Results for sheets that contain bismuth: band gap and maximum atomic spin moment

For this sheet I ran LDA (VWN) calculations in FLEUR MaX-R8.1 on 6 sheets that contain bismuth. The table gives the resulting band gap and maximum atomic spin moment. I took the crystal structures from earlier relaxations with PBE.

```
crystal	band gap (eV)	max. spin moment of an atom (μB)
MnBi2Te2S2	0.4	4.31
MnBiSbTe4	0.5	4.21
CrBi2Te2S2	0.0	3.55
ZrTiBi2Br2	0.0	0.23
NiBi2Te2S2	0.0	0.75
MnBiSbSe4	0.3	4.27
```

I find the largest maximum atomic spin moment for MnBi2Te2S2 (4.31 μB) and the smallest for ZrTiBi2Br2 (0.23 μB). Crystals with a larger band gap mostly have a larger maximum atomic spin moment as well. The tendency does not hold for MnBiSbTe4 and MnBi2Te2S2: although the band gap of MnBiSbTe4 (0.5 eV) is larger than that of MnBi2Te2S2 (0.4 eV), the maximum atomic spin moment of MnBiSbTe4 (4.21 μB) is smaller than that of MnBi2Te2S2 (4.31 μB). Averaged over the 3 crystals that contain manganese, the maximum atomic spin moment is 4.26 μB. The remaining crystals average 1.51 μB.